This memo reports the mean nearest-neighbour distance and density of states near the Fermi level of 9 crystals of space group F-43m. All values were calculated with PBE using ABINIT.

| crystal | mean nearest-neighbour distance (Å) | DOS within 0.2 eV of the Fermi level (states/eV per atom) |
|---|---|---|
| LiMgPdSn | 2.8236 | 0.28 |
| AlNiCu2 | 2.5043 | 0.41 |
| LuYAuOs | 3.0028 | 0.52 |
| LuYAgOs | 3.0067 | 0.55 |
| LuYCuOs | 2.9461 | 0.56 |
| LuYZnOs | 2.9774 | 0.58 |
| LuYMgOs | 3.0332 | 0.63 |
| LaYAl4 | 2.9989 | 0.67 |
| AlCoNiIr | 2.5324 | 0.80 |

At 3.0332 Å, the mean nearest-neighbour distance of LuYMgOs is the largest in this set. That of AlNiCu2, at 2.5043 Å, is the smallest. The values of density of states near the Fermi level do not follow those of mean nearest-neighbour distance in any recognizable pattern here. Substituting one element by its heavier group neighbours does not change the mean nearest-neighbour distance monotonically (LuYCuOs 2.9461 Å, LuYAgOs 3.0067 Å, LuYAuOs 3.0028 Å).